## Crystals that contain tellurium: mean nearest-neighbour distance, effective electron mass, Young's modulus and maximum zone-centre phonon frequency without LO shift

For this part of the report, 17 crystals that contain tellurium were calculated with PBE in VASP, and their mean nearest-neighbour distance, effective electron mass, Young's modulus and maximum zone-centre phonon frequency without LO shift are given in the table.

| crystal | mean nearest-neighbour distance (Å) | electron mass (mₑ) | Young's modulus (GPa) | max. phonon at Γ, no LO shift (cm⁻¹) |
|---|---|---|---|---|
| HgWTeO6 (P-42_1m) | 1.9029 | 0.87 | 50 | 947.47 |
| Cd3TeSeS (Cm) | 2.6424 | 0.06 | 40 | 249.25 |
| Mg2Cd2TeS3 (P3m1) | 2.5366 | 0.14 | 44 | 349.63 |
| Zn2CdTeS2 (Imm2) | 2.4708 | 0.10 | 58 | 279.01 |
| CaTiTeO2 (P4/mmm) | 2.3437 | 0.42 | 122 | 355.69 |
| Zn5TeS4 (I-4m2) | 2.4027 | 0.14 | 78 | 307.74 |
| Zn5Te2SeS2 (I-4m2) | 2.4850 | 0.10 | 68 | 284.07 |
| Zn4TeS3 (Cm) | 2.4012 | 0.15 | 73 | 292.55 |
| MgTe (wurtzite) | 2.8169 | 0.17 | 32 | 254.75 |
| Zn2Cd2Te3Se (R3m) | 2.6543 | 0.06 | 46 | 203.85 |
| Li2SnTeO6 (R3) | 1.9721 | 0.48 | 212 | 720.83 |
| SrLi3GaTe4 (P-43m) | 2.8019 | 0.27 | 25 | 357.00 |
| K6ZnTe4 (P6_3mc) | 3.1789 | 0.27 | 20 | 148.80 |
| Be2Cd2Te3Se (R3m) | 2.4808 | 0.13 | 57 | 504.31 |
| MgZn2TeS2 (Imm2) | 2.4530 | 0.16 | 59 | 332.47 |
| MgZn2CdTe4 (Cm) | 2.7180 | 0.09 | 44 | 249.92 |
| Cd5Te2S3 (I-4m2) | 2.6674 | 0.07 | 41 | 251.12 |

When the crystals were compared, those with a higher maximum zone-centre phonon frequency without LO shift mostly had a smaller mean nearest-neighbour distance. The trend was broken by SrLi3GaTe4 and Zn2CdTeS2: although the maximum zone-centre phonon frequency without LO shift of SrLi3GaTe4 (357.00 cm⁻¹) was higher than that of Zn2CdTeS2 (279.01 cm⁻¹), its mean nearest-neighbour distance (2.8019 Å) was larger than that of Zn2CdTeS2 (2.4708 Å). A second departure from the tendency appeared for MgTe against Zn2Cd2Te3Se. The higher maximum zone-centre phonon frequency without LO shift belonged to MgTe (254.75 cm⁻¹, compared with 203.85 cm⁻¹ for Zn2Cd2Te3Se), but the mean nearest-neighbour distance we calculated for MgTe (2.8169 Å) is larger than that for Zn2Cd2Te3Se (2.6543 Å). At the top end, the maximum zone-centre phonon frequency without LO shift of HgWTeO6 was 947.47 cm⁻¹. At the bottom end was K6ZnTe4, with a maximum zone-centre phonon frequency without LO shift of 148.80 cm⁻¹.